For 8 crystals of space group P6_3/mmc we calculated maximum zone-centre phonon frequency without LO shift, minimum optical phonon frequency and band gap with optB88-vdW, using SIESTA 5.4.2, and collected the results in the table.

```
crystal  max. phonon at Γ, no LO shift (cm⁻¹)  min. optical phonon at Γ (cm⁻¹)  band gap (eV)
TaSi                                    452.3                               65          0.000
WTe2                                    227.2                               22          0.830
Na3Sb                                   199.6                               47          0.516
LiScO2                                  936.2                             -138          3.828
Sn                                      184.1                               19          0.000
Si                                      502.3                              105          0.608
Na3Bi                                   182.9                               36          0.000
HfSe2                                   225.6                               24          0.000
```

There is a tendency for the maximum zone-centre phonon frequency without LO shift to be higher in crystals whose band gap is larger. The tendency does not hold for Na3Sb and TaSi. The band gap of Na3Sb is larger, at 0.516 eV against 0.000 eV, but its maximum zone-centre phonon frequency without LO shift is lower: 199.6 cm⁻¹ against 452.3 cm⁻¹. In the table above, a negative phonon frequency stands for an imaginary one, which means the structure is not stable in this form.